# Crystals of two elements compared by elastic constant C12, density and volume per atom

This table gathers the elastic constant C12, density and volume per atom of 14 crystals of two elements, all computed at the SevenNet-0 level with SevenNet.

<table>
<tr><th>crystal</th><th>C12 (GPa)</th><th>density (g/cm³)</th><th>volume per atom (Å³)</th></tr>
<tr><td>TiAu8 (I4/mmm)</td><td>136</td><td>16.8</td><td>17.8</td></tr>
<tr><td>WN (WC type)</td><td>354</td><td>15.8</td><td>10.4</td></tr>
<tr><td>Co2Rh (CdI2 type)</td><td>163</td><td>10.2</td><td>12.0</td></tr>
<tr><td>Mo3Sn (P6_3/mmc)</td><td>195</td><td>9.8</td><td>17.2</td></tr>
<tr><td>PdSb3 (Im-3)</td><td>52</td><td>7.2</td><td>27.0</td></tr>
<tr><td>MoP (WC type)</td><td>174</td><td>7.2</td><td>14.6</td></tr>
<tr><td>V3Cu2 (I4/mmm)</td><td>213</td><td>7.2</td><td>13.0</td></tr>
<tr><td>GaN (rock salt)</td><td>216</td><td>7.1</td><td>9.8</td></tr>
<tr><td>CoS (rock salt)</td><td>73</td><td>5.9</td><td>12.8</td></tr>
<tr><td>ZrP (rock salt)</td><td>66</td><td>5.4</td><td>18.6</td></tr>
<tr><td>Ba4Sb3 (I-43d)</td><td>14</td><td>5.1</td><td>42.4</td></tr>
<tr><td>AlN (rock salt)</td><td>235</td><td>4.1</td><td>8.4</td></tr>
<tr><td>Sc2O3 (R-3)</td><td>115</td><td>3.6</td><td>12.6</td></tr>
<tr><td>KP2 (cubic Laves)</td><td>72</td><td>2.9</td><td>19.1</td></tr>
</table>

The elastic constant C12 ranges from 14 GPa for Ba4Sb3 to 354 GPa for WN. The table points to an inverse tendency: the elastic constant C12 mostly declines as the volume per atom grows. The trend fails for Mo3Sn against Sc2O3: Mo3Sn leads in volume per atom (17.2 Å³ against 12.6 Å³), but its elastic constant C12 is higher (195 GPa against 115 GPa). The 3 crystals that contain nitrogen have a mean elastic constant C12 of 268 GPa, the others one of 116 GPa. V3Cu2 and CoS have nearly the same volume per atom, 13.0 Å³ and 12.8 Å³, but clearly different elastic constants C12: 213 GPa and 73 GPa.